The table below lists the distance to the site's neighbours and maximum gap near the Fermi level of 8 point defects in crystals that contain nitrogen, calculated with PBE+D3(BJ) in CP2K 2026.2.

```
crystal     crystal structure                                         defect  mean distance to neighbours (Å)  max. gap near the Fermi level (eV)
NaNO3                    R-3c                                         25% Ge                             1.72                                 2.3
Sr2NCl                   R-3m                                        14.3% O                             2.64                                 2.0
Ge3N4                   I-43d                      O-doped, cell of 28 atoms                             1.95                                 1.1
Al3GaIn2N6               P31m                     Si-doped, cell of 36 atoms                             1.82                                 1.3
Si3N4                  P6_3/m                      S-doped, cell of 42 atoms                             2.12                                 3.6
Si2Ge3SnN8                 Pm                                       11.1% Al                             1.89                                 2.3
AlBN2                    P3m1  25% C, −1% biaxial strain in the (0001) plane                             1.81                                 1.8
SiGeN2O                    Cm                      S-doped, cell of 30 atoms                             2.27                                 2.3
```

No clear connection between distance to the site's neighbours and maximum gap near the Fermi level appears in these data. Taking only the 3 crystals that contain silicon, the mean maximum gap near the Fermi level comes to 2.7 eV. The remaining crystals give 1.7 eV. At 3.6 eV, the maximum gap near the Fermi level of S-doped Si3N4 is the largest in the table, while O-doped Ge3N4 has the smallest, 1.1 eV.